## Crystals with the Heusler structure that contain silver: Fermi velocity and lattice parameter a

The table lists the Fermi velocity and lattice parameter a of 15 crystals with the Heusler structure that contain silver, calculated with PBEsol in SIESTA 5.4.2.

```
crystal  mean Fermi velocity (×10⁵ m/s)  a (Å)
LiAg2Bi                             8.0   6.79
YAlAg2                              6.6   6.75
Mg2CdAg                            12.8   6.73
MgCdAg2                            14.0   6.59
LiMg2Ag                            10.6   6.59
LiAg2Sn                            12.2   6.57
ScAg2Au                             5.5   6.54
CdAg2Au                            13.9   6.54
Ag2PdSn                             9.5   6.54
Li2AgSb                             6.6   6.47
MgAlAg2                            13.1   6.45
LiAlAg2                            12.2   6.27
TaAgRu2                             3.0   6.24
TiAgRu2                             3.3   6.17
AlCu2Ag                            12.7   6.02
```

No clear trend connects the lattice parameter a with the Fermi velocity here. MgCdAg2 has the highest Fermi velocity, at 14.0 ×10⁵ m/s. TaAgRu2 has the lowest, at 3.0 ×10⁵ m/s.